## Calculated band gaps of crystals of space group C2

Collected here are the band gaps of 11 crystals of space group C2, as obtained from MS2 calculations in GPAW 26.7.0. Relaxed structures were taken from a prior step with PBEsol. Unlike the other columns, the mean atomic mass is not calculated but follows directly from the formula.

```
crystal      mean atomic mass (u)  band gap (eV)
TaNbC2                       74.5          0.000
Cu2SeO                       55.5          0.000
GaIn3Te2Se2                 103.4          0.000
Ga5Sb3N2                     74.2          0.000
Ta3Si2Ge4                    98.8          0.000
Al2Cu2SeS3                   44.5          1.855
Al2CdTe2Se2                  82.8          2.036
TiGe2O6                      32.1          4.550
TiSi2O6                      22.2          4.728
SiGeO4                       27.5          4.750
Zr2HfO6                      50.8          4.825
```

A tendency can be seen for the band gap to be smaller in crystals whose mean atomic mass is higher. For Al2CdTe2Se2 and Cu2SeO the tendency does not hold. With 82.8 u, the mean atomic mass of Al2CdTe2Se2 is higher than the 55.5 u of Cu2SeO, yet its band gap, 2.036 eV, is larger than 0.000 eV. The 5 crystals that contain oxygen have a mean band gap of 3.771 eV, the others one of 0.648 eV.